**Elastic constant C11, elastic constant C33 and maximum zone-centre phonon frequency without LO shift computed for a set of crystals of space group P4/mmm that contain chlorine**

Each of the 6 crystals of space group P4/mmm that contain chlorine in the table was calculated with PET-MAD-S 1.6 in UPET, and the table gives the resulting elastic constant C11, elastic constant C33 and maximum zone-centre phonon frequency without LO shift.

```
crystal,C11 (GPa),C33 (GPa),"max. phonon at Γ, no LO shift (cm⁻¹)"
BaSrCl4,52.90,65.00,205.6
Cs3K2Cl5,43.51,44.70,180.3
K5ICl4,24.62,44.97,198.3
Rb5ICl4,23.19,35.59,167.2
Cs5ICl4,20.72,27.68,154.2
CsBr2Cl,15.85,46.40,261.7
```

Crystals with a higher elastic constant C33 tend to have a higher maximum zone-centre phonon frequency without LO shift as well, though not in every case. A departure from this pattern is seen for BaSrCl4 and CsBr2Cl. Their elastic constants C33 are 65.00 GPa and 46.40 GPa, so BaSrCl4 has the higher elastic constant C33, but the maximum zone-centre phonon frequencies without LO shift are 205.6 cm⁻¹ and 261.7 cm⁻¹, so the maximum zone-centre phonon frequency without LO shift of BaSrCl4 is lower. The elastic constant C33 ranges from 27.68 GPa for Cs5ICl4 to 65.00 GPa for BaSrCl4.